### Calculated mean nearest-neighbour distance, formation energy and density for crystals that contain indium

This table lists the mean nearest-neighbour distance, formation energy and density of 10 crystals that contain indium. The values were calculated with PET-MAD-S 1.6 in UPET. The mean atomic mass column was not calculated. It comes from the formula of each crystal.

| crystal | structure | mean nearest-neighbour distance (Å) | formation energy (eV/atom) | density (g/cm³) | mean atomic mass (u) |
|---|---|---|---|---|---|
| In4Sb3N | Cm | 2.4907 | -0.0195 | 6.0 | 104.82 |
| AlIn3AsN3 | P3m1 | 2.1204 | -0.2524 | 6.0 | 61.05 |
| AlIn3As2N2 | R3m | 2.2622 | -0.1296 | 5.7 | 68.66 |
| GaIn3P4 | Pmmm | 2.7153 | 0.2109 | 5.5 | 67.26 |
| InBSbP | P3m1 | 2.1935 | 0.0330 | 5.3 | 69.59 |
| InSe | wurtzite | 2.7623 | -0.3845 | 5.2 | 96.90 |
| In2AsP | P-4m2 | 2.5921 | -0.3730 | 5.2 | 83.88 |
| CaInAs | P6_3/mmc | 3.0480 | -0.4830 | 5.0 | 76.61 |
| Al4In6SbAs8P | P1 | 2.5268 | -0.4330 | 4.9 | 77.45 |
| Al2In3As2P3 | R3m | 2.4770 | -0.4632 | 4.3 | 64.12 |

The highest formation energy in the table belongs to GaIn3P4 (0.2109 eV/atom). The lowest formation energy belongs to CaInAs (-0.4830 eV/atom). Most crystals with a higher density also show a higher formation energy. This does not have to hold for every pair. Comparing AlIn3AsN3 and InBSbP shows an exception. The density is higher for AlIn3AsN3 (6.0 g/cm³) than for InBSbP (5.3 g/cm³). The formation energy, however, is lower for AlIn3AsN3 (-0.2524 eV/atom) than for InBSbP (0.0330 eV/atom). The mean formation energy differs between two groups. It is -0.3557 eV/atom for the 6 crystals that contain arsenic. It is -0.0400 eV/atom for the others. We should keep one limit in mind. These calculations cannot tell whether each crystal can actually be made. Some are only known on paper.